The table below lists the lattice parameter a and band gap of 17 crystals of space group R32 that contain oxygen, as calculated with PBE in the unnamed plane-wave code. Of the quantities listed, only the mean atomic mass is independent of the calculations, since it is fixed by the formula.

| crystal | a (Å) | mean atomic mass (u) | band gap (eV) |
|---|---|---|---|
| NaBe2BO3F2 | 4.4265 | 15.3 | 5.599 |
| KBe2BO3F2 | 4.4568 | 17.1 | 6.011 |
| Ga3InO6 | 5.1894 | 42.0 | 1.864 |
| YScAl2O6 | 5.2351 | 28.4 | 4.035 |
| LaScAl2O6 | 5.2957 | 33.4 | 3.755 |
| LaLuAl2O6 | 5.3497 | 46.4 | 4.825 |
| LaYAl2O6 | 5.3640 | 37.8 | 4.540 |
| NaLiTa2O6 | 5.3998 | 48.8 | 2.997 |
| GaIn3O6 | 5.4549 | 51.0 | 1.065 |
| LaYGa2O6 | 5.5401 | 46.3 | 3.530 |
| KLiTa2O6 | 5.5507 | 50.4 | 2.550 |
| YScO3 | 5.5979 | 36.4 | 4.348 |
| RbLiTa2O6 | 5.6383 | 55.0 | 2.330 |
| LaTi2BiO6 | 5.7088 | 54.0 | 0.000 |
| Sc4Se3O3 | 5.9658 | 46.5 | 0.595 |
| NbInO3 | 6.0235 | 51.1 | 0.000 |
| BaLa2TiO6 | 6.2063 | 55.9 | 2.299 |

At the extremes of the table are BaLa2TiO6, whose lattice parameter a of 6.2063 Å is the largest lattice parameter a listed, and NaBe2BO3F2, whose lattice parameter a of 4.4265 Å is the smallest lattice parameter a. The table shows a broad tendency for the mean atomic mass to follow the lattice parameter a: where the lattice parameter a is larger, the mean atomic mass is usually higher too. YScO3 departs from this trend. Its lattice parameter a is larger than that of LaLuAl2O6 (5.5979 Å against 5.3497 Å), yet its mean atomic mass is lower (36.4 u against 46.4 u). A regular increase in the lattice parameter a is seen when a single element is replaced by heavier members of its group: NaLiTa2O6 5.3998 Å, KLiTa2O6 5.5507 Å, RbLiTa2O6 5.6383 Å.